The following table gives maximum shift of a host atom, outward shift of the neighbours and defect formation energy for each of 9 point defects in crystals that contain indium, as calculated at the PBE level in Quantum ESPRESSO 7.5.

```
crystal     crystal structure                                               defect  max. shift of a host atom (Å)  mean outward shift of neighbours (Å)  defect formation energy (eV)
In5Bi                    R-3m                  In-on-Bi antisite, cell of 24 atoms                            0.1                                 -0.11                           0.0
AlInP2                    R3m                         In vacancy, cell of 27 atoms                            0.4                                 -0.24                           3.9
In2CS                     R3m                          C vacancy, cell of 27 atoms                            0.7                                  0.04                          -0.8
GaInP2                   P3m1    Ga-on-In antisite (site 3 of 3), cell of 36 atoms                            0.2                                 -0.14                          -0.5
InAlN2                    R3m           N vacancy (next to 1 Al), cell of 27 atoms                            0.2                                  0.24                           1.6
ScInN2                   R-3m                          N vacancy, cell of 27 atoms                            0.1                                  0.02                           2.6
Ga2In2AsP3                R3m  In vacancy (next to 1 As and 3 P), cell of 31 atoms                            0.4                                 -0.28                           3.1
AlInAsP                    Pm           Al vacancy (site 2 of 3), cell of 23 atoms                            0.5                                 -0.26                           3.9
In2SbAs                  P3m1                         As vacancy, cell of 35 atoms                            1.1                                 -0.20                           2.0
```

Of all entries, the In vacancy in Ga2In2AsP3 shows the smallest outward shift of the neighbours, -0.28 Å, and the N vacancy in InAlN2 the largest, 0.24 Å. The defect formation energy and the outward shift of the neighbours tend to move in opposite directions: a higher defect formation energy usually comes with a smaller outward shift of the neighbours.

Against this trend, the N vacancy in InAlN2 has a higher defect formation energy than the Ga-on-In antisite in GaInP2 (1.6 eV versus -0.5 eV), and still the outward shift of the neighbours of the N vacancy in InAlN2 is larger: 0.24 Å against -0.14 Å. If the table is split into the 4 crystals that contain phosphorus and the remainder, the mean outward shift of the neighbours is -0.23 Å in the first group and 0.00 Å in the second. All defects considered are neutral. Their energies are given for atoms exchanged with the pure elements.